Calculated maximum shift of a host atom, density of states near the Fermi level and defect formation energy of silicon vacancies

Below are 15 silicon vacancies with their maximum shift of a host atom, density of states near the Fermi level and defect formation energy, all calculated with PBEsol using the unnamed plane-wave code.

```
crystal      crystal structure                                                                                defect  max. shift of a host atom (Å)  DOS within 0.4 eV of the Fermi level (states/eV per atom)  defect formation energy (eV)
SiGe                      C2/c                                                          Si vacancy, cell of 31 atoms                          1.127                                                       0.20                           1.4
Si7C                        Cm  Si vacancy (site 6 of 7), −0.75% biaxial strain in the (001) plane, cell of 31 atoms                          0.577                                                       0.22                           2.4
BaMg2Zn2Si3              P-4m2                                            Si vacancy (5-fold site), cell of 31 atoms                          0.486                                                       0.22                           1.3
ZrSi2                     Cmcm                                  Si vacancy (next to 4 Si and 4 Zr), cell of 53 atoms                          0.082                                                       0.23                           1.7
HfSi2                     Cmcm                                  Si vacancy (next to 4 Hf and 4 Si), cell of 29 atoms                          0.074                                                       0.25                           0.8
PdSi                      Pnma                                                          Si vacancy, cell of 31 atoms                          0.099                                                       0.25                           1.1
Ni2Pt2Si3Ge                 Pm                            Si vacancy (next to 2 Ni, 4 Pt and 2 Si), cell of 31 atoms                          0.151                                                       0.28                           2.0
Ta2W2Si7Ge                  Cm                                            Si vacancy (site 3 of 7), cell of 35 atoms                          0.098                                                       0.31                           2.9
W3Si5Ge                   Fmm2                             Si vacancy (next to 1 Ge, 4 Si and 5 W), cell of 26 atoms                          0.141                                                       0.33                           2.7
ZrTi3Si8                    Cm                                            Si vacancy (site 1 of 6), cell of 23 atoms                          0.271                                                       0.34                           1.4
W2MoSi6                   C2/m                             Si vacancy (next to 3 Mo, 5 Si and 2 W), cell of 26 atoms                          0.111                                                       0.35                           3.0
CoNiSi2                 Pmc2_1                            Si vacancy (next to 4 Co, 2 Ni and 2 Si), cell of 31 atoms                          0.111                                                       0.44                           3.4
Ti2WMoSi4                 Pmm2                       Si vacancy (next to 2 Mo, 6 Si, 2 Ti and 2 W), cell of 31 atoms                          0.251                                                       0.55                           3.0
TiPtSi2                     Pm                                            Si vacancy (site 1 of 8), cell of 31 atoms                          0.215                                                       0.66                           2.1
NiRuSi                      Pm                                            Si vacancy (site 2 of 4), cell of 23 atoms                          0.152                                                       0.82                           3.0
```

The Si vacancy in CoNiSi2 has the highest defect formation energy in the table, 3.4 eV. The Si vacancy in HfSi2 has the lowest defect formation energy, 0.8 eV. Crystals with a higher density of states near the Fermi level mostly have a higher defect formation energy. The tendency does not hold for the Si vacancy in ZrTi3Si8 against the Si vacancy in Si7C. With a density of states near the Fermi level of 0.34 states/eV per atom against 0.22 states/eV per atom, the Si vacancy in ZrTi3Si8 still has a defect formation energy of 1.4 eV, which is lower than the 2.4 eV of the Si vacancy in Si7C. Averaged over the 4 crystals that contain tungsten, the defect formation energy is 2.9 eV, against 1.9 eV for the others. The defects are neutral, and their energies are for atoms exchanged with the pure elements.